# Calculated formation energy and band gap of crystals of three elements

For 8 crystals of three elements we calculated the formation energy and band gap with PBEsol in CP2K 2026.2. The values are set out in the following table.

| crystal | formation energy (eV/atom) | band gap (eV) |
|---|---|---|
| CoRe2B2 (P4/mbm) | −0.30 | 0.00 |
| BaAlGe (P-6m2) | −0.50 | 0.00 |
| Ti2AlN (R3m) | −1.32 | 0.00 |
| ScAlN2 (P-6m2) | −1.55 | 1.68 |
| HfTiN2 (Cm) | −2.03 | 0.00 |
| LuAsO4 (I4_1/amd) | −2.27 | 3.65 |
| PbTiO3 (I4/mcm) | −2.39 | 1.33 |
| HfSnO4 (Pmn2_1) | −2.59 | 2.17 |

A larger band gap tends to go with a lower formation energy, although not in every case. This does not hold for every pair. ScAlN2 has the larger band gap (1.68 eV against 0.00 eV for HfTiN2), yet its formation energy is higher: −1.55 eV/atom against −2.03 eV/atom. For the 3 entries that contain oxygen, the mean band gap is 2.38 eV. The remaining entries have a mean of 0.34 eV.

Measured band gaps are usually larger than those obtained with PBEsol.